Calculations with PET-MAD-S 1.6 in UPET 0.3.1 gave the maximum shift of a host atom and outward shift of the neighbours of 12 point defects in crystals that contain selenium, which are collected in the table.

| crystal | crystal structure | defect | max. shift of a host atom (Å) | mean outward shift of neighbours (Å) |
|---|---|---|---|---|
| PbSe | rock salt | Pb-on-Se antisite, cell of 32 atoms | 0.014 | 0.014 |
| TiSeS | – | S-on-Se antisite, sheet, cell of 36 atoms | 0.034 | -0.028 |
| SrHfSe6 | – | Se vacancy (4-fold site), sheet, cell of 31 atoms | 0.072 | 0.059 |
| Cd2SeS | P3m1 | Se-on-S antisite, cell of 36 atoms | 0.085 | 0.082 |
| Cu2HgSnSe4 | I-42m | Se-on-Sn antisite, cell of 32 atoms | 0.091 | 0.029 |
| SnPb5Se2S4 | Cmmm | Sn-on-Se antisite (site 1 of 2), cell of 24 atoms | 0.125 | -0.021 |
| BiSbTe2Se | – | Sb-on-Bi antisite (next to 3 Se and 3 Te), sheet, cell of 20 atoms | 0.137 | -0.064 |
| CdPb3Se3S | R3m | Pb-on-Cd antisite, cell of 32 atoms | 0.138 | 0.134 |
| PdSe2 | Pa-3 | Se-on-Pd antisite, cell of 24 atoms | 0.141 | 0.140 |
| Cd5Te3Se2 | Cm | Cd vacancy (site 1 of 5), cell of 29 atoms | 0.269 | -0.154 |
| SnPbSe2 | R-3m | Se-on-Sn antisite, cell of 28 atoms | 0.341 | 0.044 |
| Cd3TeSeS | P3m1 | S vacancy (site 2 of 2), cell of 35 atoms | 0.791 | 0.047 |

Among these crystals the outward shift of the neighbours is largest for the Se-on-Pd antisite in PdSe2 (0.140 Å) and smallest for the Cd vacancy in Cd5Te3Se2 (-0.154 Å). No clear connection between the maximum shift of a host atom and the outward shift of the neighbours is apparent in these data. A nearly equal maximum shift of a host atom (0.137 Å for the Sb-on-Bi antisite in BiSbTe2Se, 0.138 Å for the Pb-on-Cd antisite in CdPb3Se3S) does not bring an equal outward shift of the neighbours here: the values are -0.064 Å and 0.134 Å.